# Table of distance to the site's neighbours, substitution energy and change in volume per atom: point defects in crystals that contain phosphorus

The table lists distance to the site's neighbours, substitution energy and change in volume per atom for 13 point defects in crystals that contain phosphorus, calculated with PBE in GPAW.

```
crystal     crystal structure                                                                defect  mean distance to neighbours (Å)  substitution energy (eV)  change in volume (%)
Li4Zn4As3P              P-43m                                             C-doped, cell of 48 atoms                             2.27                     3.390                 -2.41
Li2Zn2AsP                 R3m   C-doped, +1.2% biaxial strain in the (0001) plane, cell of 24 atoms                             2.31                     3.719                 -2.33
NaGe3P3                Pmc2_1                                            Si-doped, cell of 28 atoms                             2.44                     1.380                 -1.19
AlIn2AsP2                P3m1  Zn-doped, +1.5% biaxial strain in the (0001) plane, cell of 24 atoms                             2.50                     1.227                 -0.33
In3AsP2                  P3m1                                            Cd-doped, cell of 24 atoms                             2.61                     0.776                 -0.32
Al2AsP                   P3m1                                            Ge-doped, cell of 36 atoms                             2.50                     1.737                  0.40
AlP               zinc blende                                            As-doped, cell of 54 atoms                             2.45                     0.357                  0.44
LiP5                   Pna2_1                                            Si-doped, cell of 24 atoms                             2.32                     1.333                  0.56
ScAl2P3                 P-6m2                                            Se-doped, cell of 24 atoms                             2.66                    -0.618                  1.13
Ca3Ag3BiP2                P-6                                            Se-doped, cell of 27 atoms                             3.08                    -0.128                  2.24
In2BAs2P                I-4m2                                            Zn-doped, cell of 30 atoms                             2.58                    -2.380                  2.43
CaCuP                P6_3/mmc                                            Pb-doped, cell of 24 atoms                             2.67                     2.654                  5.79
BPO4                      I-4                                            Cd-doped, cell of 30 atoms                             2.12                     5.399                 15.64
```

The highest substitution energy belongs to Cd-doped BPO4 (5.399 eV), the lowest to Zn-doped In2BAs2P (-2.380 eV). A larger distance to the site's neighbours tends to go with a lower substitution energy. Pb-doped CaCuP and As-doped AlP break the pattern. The distance to the site's neighbours of Pb-doped CaCuP is larger (2.67 Å against 2.45 Å), but its substitution energy is higher (2.654 eV against 0.357 eV). Averaged over the 3 crystals that contain indium, the substitution energy is -0.126 eV. Over the remaining crystals it is 1.922 eV. With almost equal distances to the site's neighbours, 2.61 Å and 2.58 Å, Cd-doped In3AsP2 and Zn-doped In2BAs2P still differ clearly in substitution energy: 0.776 eV against -2.380 eV.